Calculated values of the transverse speed of sound, estimated Vickers hardness, elastic constant C44 and effective hole mass for 15 crystals of space group P3m1 are collected in the table. The calculations used PBEsol in the unnamed code.

| crystal | transverse speed of sound (km/s) | estimated Vickers hardness (GPa) | C44 (GPa) | hole mass (mₑ) |
|---|---|---|---|---|
| Si7GeC8 | 7.1 | 27.3 | 152.83 | 0.63 |
| Al5GaN6 | 5.6 | 17.6 | 105.93 | 0.76 |
| B3SbAsP | 4.8 | 17.3 | 103.31 | 0.25 |
| AlGa2AsP2 | 3.4 | 7.2 | 41.51 | 0.18 |
| Ga5InP6 | 3.3 | 7.1 | 38.19 | 0.30 |
| AlGa5As2P4 | 3.3 | 7.0 | 40.35 | 0.20 |
| Ga6As5P | 2.9 | 6.7 | 35.85 | 0.11 |
| Al3Ga2InP6 | 3.6 | 6.5 | 34.85 | 0.36 |
| Al5GaAs3P3 | 3.6 | 6.5 | 38.03 | 0.29 |
| Al3As2P | 3.6 | 6.3 | 36.55 | 0.27 |
| Al3GaIn2P6 | 3.4 | 6.1 | 32.74 | 0.31 |
| GaInP2 | 2.9 | 5.9 | 32.38 | 0.19 |
| Al6As5P | 3.3 | 5.9 | 31.82 | 0.31 |
| AlGaIn4P6 | 2.9 | 5.3 | 29.09 | 0.21 |
| GaAlSb2 | 2.4 | 4.4 | 22.99 | 0.08 |

The effective hole mass ranges from 0.08 mₑ for GaAlSb2 to 0.76 mₑ for Al5GaN6. On the whole, the effective hole mass is larger where the transverse speed of sound is higher. Against this tendency, B3SbAsP has a higher transverse speed of sound than Al3GaIn2P6 (4.8 km/s against 3.4 km/s) and still a smaller effective hole mass (0.25 mₑ against 0.31 mₑ). A second exception involves Al3As2P and Al6As5P. Al3As2P has the higher transverse speed of sound (3.6 km/s against 3.3 km/s), yet its effective hole mass of 0.27 mₑ is smaller than the 0.31 mₑ found for Al6As5P. Splitting the table, the 12 crystals that contain phosphorus give a mean effective hole mass of 0.25 mₑ and the remaining ones 0.49 mₑ.